Results for crystals of space group Fmmm: densities

The table below lists the densities of 16 crystals of space group Fmmm, calculated with HSE06 in the unnamed plane-wave code. The column with the mean atomic mass is derived from the formula and not from any calculation.

```
crystal   mean atomic mass (u)  density (g/cm³)
Mn3CuO4                     37             5.36
Ni3CuO4                     38             6.32
NiCu3O4                     39             6.16
TiMoSi                      57             6.52
ZrMoSi                      72             7.38
NbMoSi                      72             7.94
AlCu5Hg2                    93            10.68
GaCu5Hg2                    99            11.23
ZrTaSi                     100             9.59
TaNbSi                     101            10.40
HfMoSi                     101            10.43
TaMoSi                     102            11.18
Sn                         119             7.33
In3Ru2Pb                   126             9.77
HfTaSi                     129            12.54
InRu2Pb3                   156            11.33
```

The density ranges from 5.36 g/cm³ for Mn3CuO4 to 12.54 g/cm³ for HfTaSi. For most pairs of crystals, the one with the higher density also has the higher mean atomic mass. AlCu5Hg2 and Sn run against this tendency. AlCu5Hg2 has the higher density of the two (10.68 g/cm³ and 7.33 g/cm³), while its mean atomic mass is lower (93 u and 119 u). The smaller density of Sn relative to AlCu5Hg2 comes from the volume per atom alone: 26.90 Å³ for Sn and 14.50 Å³ for AlCu5Hg2. This outweighs the heavier atoms of Sn. Another counterexample is given by GaCu5Hg2 and In3Ru2Pb. With 11.23 g/cm³, the density of GaCu5Hg2 is higher than the 9.77 g/cm³ of In3Ru2Pb, whereas the mean atomic mass of GaCu5Hg2, 99 u, is lower than that of In3Ru2Pb, 126 u. Although its atoms are heavier, In3Ru2Pb is the less dense of the two, because they take up more room: 21.36 Å³ per atom against 14.58 Å³ for GaCu5Hg2. GaCu5Hg2 and InRu2Pb3 differ little in density (11.23 g/cm³ and 11.33 g/cm³) but markedly in mean atomic mass (99 u and 156 u).